Phosphorus-doped crystals that contain sulfur, calculated substitution energy and distance to the site's neighbours

The table below lists the substitution energy and distance to the site's neighbours of 16 phosphorus-doped crystals that contain sulfur, calculated with PBE in Quantum ESPRESSO.

| crystal | crystal structure | defect | substitution energy (eV) | mean distance to neighbours (Å) |
|---|---|---|---|---|
| CsHSO4 | P2_1/c | P-doped, cell of 28 atoms | 4.92 | 2.087 |
| Co9S8 | Fm-3m | P-doped, cell of 34 atoms | 0.43 | 2.115 |
| ZrHfGe2S2 | P4mm | P-doped, cell of 24 atoms | 0.61 | 2.690 |
| Cd4Se3S | P-43m | P-doped, cell of 32 atoms | 2.07 | 2.527 |
| TiS2 | – | P-doped, sheet, cell of 36 atoms | 2.05 | 2.433 |
| NaS | P6_3/mmc | P-doped, cell of 32 atoms | 1.67 | 2.159 |
| Pb2SeS | R-3m | P-doped, cell of 28 atoms | 1.87 | 2.939 |
| Al2CS | R3m | P-doped, −2% biaxial strain in the (0001) plane, cell of 28 atoms | -0.17 | 2.295 |
| CrAgSeS | R3m | P-doped, cell of 28 atoms | 0.71 | 2.494 |
| PbS | I4/mmm | P-doped, −0.5% biaxial strain in the (001) plane, cell of 32 atoms | 1.82 | 2.935 |
| LiScS2 | R-3m | P-doped, cell of 28 atoms | 3.03 | 2.621 |
| WS2 | – | P-doped, sheet, cell of 36 atoms | 1.89 | 2.457 |
| Cd2SeS | P3m1 | P-doped, cell of 36 atoms | 2.17 | 2.525 |
| PdS | P4_2/m | P-doped, cell of 32 atoms | 0.71 | 2.323 |
| HfTiS4 | Pc | P-doped, cell of 24 atoms | 1.83 | 2.527 |
| CdS | wurtzite | P-doped, +0.75% biaxial strain in the (0001) plane, cell of 36 atoms | 2.35 | 2.532 |

The substitution energy was highest for P-doped CsHSO4 (4.92 eV) and lowest for P-doped Al2CS (-0.17 eV). No clear trend linked the substitution energy to the distance to the site's neighbours in this set of crystals.

We considered neutral defects only, with energies given for exchange of atoms with the pure elements.